Table: mean nearest-neighbour distance and effective electron mass for crystals that contain calcium

Runs with PBE in ABINIT give the mean nearest-neighbour distance and effective electron mass of 9 crystals that contain calcium shown below.

```
crystal,mean nearest-neighbour distance (Å),electron mass (mₑ)
CaCO3 (R-3c),1.51,1.813
CaCl2 (Pnnm),2.76,0.970
CaCdCo4O8 (F-43m),1.97,0.918
BaCaZr2O6 (Fm-3m),2.27,0.519
Ca4SnPbO8 (P2/m),2.22,0.434
CaS (rock salt),2.85,0.428
CaLi2I4 (P-42m),2.84,0.413
Ca4TeS3 (Pm-3m),2.96,0.402
CaSe (rock salt),2.98,0.400
```

Across the table, effective electron masses and mean nearest-neighbour distances mostly move in opposite directions. Exceptions exist, among them CaCl2 and Ca4SnPbO8. The effective electron mass of CaCl2 is larger (0.970 mₑ versus 0.434 mₑ), while its mean nearest-neighbour distance is larger (2.76 Å versus 2.22 Å).